The band gap and mean nearest-neighbour distance of 17 crystals of space group R3c were calculated with PBE. The program was VASP. The results are in the table.

```
crystal,band gap (eV),mean nearest-neighbour distance (Å)
HfCoO3,0.41,2.041
YFeO3,0.00,2.021
ZrZnO3,3.56,2.027
CdTiO3,2.48,1.949
ZnGeS3,0.00,2.363
Zr3PC,0.00,2.368
MnRuO3,0.00,1.968
KGaBr3,0.00,2.875
MgZrO3,4.73,2.051
MgHfO3,5.18,2.044
LiNbSe3,0.38,2.504
ZnSiO3,3.40,1.838
AgS3N,0.00,1.873
MgPbO3,0.88,2.098
ScGaS3,1.37,2.402
ZnSnS3,0.31,2.480
YCoO3,0.34,1.986
```

Compare the mean nearest-neighbour distance with the band gap. No clear pattern appears. HfCoO3 and MgZrO3 are almost alike in mean nearest-neighbour distance, with 2.041 Å and 2.051 Å. In band gap they are clearly apart, with 0.41 eV and 4.73 eV. The mean nearest-neighbour distance ranges from 1.838 Å for ZnSiO3 to 2.875 Å for KGaBr3.